Computed minimum direct gap, volume per atom and density for crystals that contain sulfur

Using VASP and PBEsol, we obtained the minimum direct gap, volume per atom and density of 8 crystals that contain sulfur, listed in the table that follows. Unlike the calculated values, the mean atomic mass comes from the formula rather than from the calculations.

| crystal | structure | minimum direct gap (eV) | volume per atom (Å³) | density (g/cm³) | mean atomic mass (u) |
|---|---|---|---|---|---|
| NaBS2 | R3m | 0.6 | 17.377 | 2.34 | 24.48 |
| Bi2SO2 | Pnnm | 1.1 | 17.383 | 9.21 | 96.40 |
| Mg4CdS5 | I-4m2 | 2.6 | 22.963 | 2.68 | 36.99 |
| GaAg2BiS4 | I-42m | 0.9 | 23.767 | 5.44 | 77.84 |
| Mg8Se5S3 | R3m | 2.5 | 24.741 | 2.88 | 42.84 |
| GaInTeS | Pmn2_1 | 1.0 | 25.056 | 5.70 | 86.05 |
| NbAsS4 | I-4 | 0.5 | 25.510 | 3.21 | 49.34 |
| CsLiMoS4 | F-43m | 1.7 | 39.483 | 2.19 | 52.01 |

Comparing the minimum direct gap with the density, no clear trend emerges across these crystals. The minimum direct gap is largest for Mg4CdS5 (2.6 eV) and smallest for NbAsS4 (0.5 eV).